Computed maximum zone-centre phonon frequency without LO shift, volume per atom and Young's modulus for crystals that contain hafnium

Listed below are 14 crystals that contain hafnium together with their maximum zone-centre phonon frequency without LO shift, volume per atom and Young's modulus, as calculated with PBE using the unnamed plane-wave code.

```
crystal    structure  max. phonon at Γ, no LO shift (cm⁻¹)  volume per atom (Å³)  Young's modulus (GPa)
ZrHfGe2O8       Pmmm                                   839                  11.5                 249.06
HfVO4         I4_1md                                   776                  11.4                 252.45
Hf3Sn3N8         P-6                                   773                  17.2                  69.77
NaLaHf2O6       Cmmm                                   771                  13.7                 231.93
ZrHf3O8         P2/m                                   762                  12.9                 255.11
HfW3O8          P2/m                                   729                  11.8                 289.54
HfWO4            P-1                                   707                  11.2                 264.26
HfVN2           Pmmn                                   663                  10.2                 372.12
HfTaC2        P4/mmm                                   621                  11.8                 490.93
Hf3NbC4        Pm-3m                                   583                  12.2                 463.48
HfTi4N5         R-3m                                   576                  10.0                 436.26
Hf3TiS8         Pmm2                                   382                  26.5                  24.71
HfPtSi          Pnma                                   380                  16.3                 258.63
HfWSiGe         Pmmm                                   282                  16.6                 182.90
```

Among these crystals, HfTaC2 has the highest Young's modulus, at 490.93 GPa, and Hf3TiS8 the lowest, at 24.71 GPa. In general, a higher Young's modulus goes with a smaller volume per atom, although the trend is not strict. One counterexample is Hf3NbC4, whose Young's modulus of 463.48 GPa is higher than that of HfVO4 (252.45 GPa). Its volume per atom of 12.2 Å³ is nevertheless larger than the 11.4 Å³ found for HfVO4. HfTaC2 and HfWO4 form a further exception: the higher Young's modulus belongs to HfTaC2 (490.93 GPa compared with 264.26 GPa), yet its volume per atom is larger (11.8 Å³ compared with 11.2 Å³).

Whether each of these crystals can actually be made is not established by such calculations. Some are known only on paper.